The table below lists the ionisation energy, band gap and electron affinity of 12 films that contain gallium, all calculated with PW91 in GPAW 26.7.0. Before these calculations, the structures had already been relaxed with PBE.

| crystal | crystal structure | film | ionisation energy (eV) | band gap (eV) | electron affinity (eV) |
|---|---|---|---|---|---|
| Ga2O3(0001) | R-3c | 6.8 Å | 7.2 | 2.898 | 4.29 |
| GaInS3(11-20) | R3c | 9.7 Å | 6.3 | 0.915 | 5.41 |
| Ga2PN(11-20) | P3m1 | 3.6 Å | 5.4 | 2.293 | 3.10 |
| Ga2SbP(11-20) | P3m1 | 6.2 Å | 5.1 | 0.418 | 4.65 |
| Al3Ga2As2P3(100) | Imm2 | 4.0 Å | 5.8 | 2.062 | 3.69 |
| Al2GaB3P3N3(10-10) | P31m | 9.6 Å | 5.1 | 1.591 | 3.56 |
| GaIn2As2P(100) | Imm2 | 4.2 Å | 5.3 | 1.611 | 3.67 |
| GaN(110) | zinc blende | 8.0 Å | 5.8 | 1.460 | 4.35 |
| AgGaS2(110) | I-42d | 10.2 Å | 6.0 | 1.555 | 4.45 |
| AlGa2Sb3(11-20) | P3m1 | 8.8 Å | 4.5 | 0.761 | 3.78 |
| Ga2S3(11-20) | R-3c | 6.2 Å | 6.2 | 1.176 | 5.04 |
| GaAlP2(11-20) | P3m1 | 3.9 Å | 5.8 | 2.106 | 3.66 |

Crystals with a larger band gap tend to have a smaller electron affinity, though this is not a strict rule. Compare Ga2O3(0001) with Al2GaB3P3N3(10-10). Although Ga2O3(0001) has a larger band gap (2.898 eV versus 1.591 eV), its electron affinity is larger (4.29 eV versus 3.56 eV). The largest band gap belongs to Ga2O3(0001) (2.898 eV), the smallest band gap to Ga2SbP(11-20) (0.418 eV).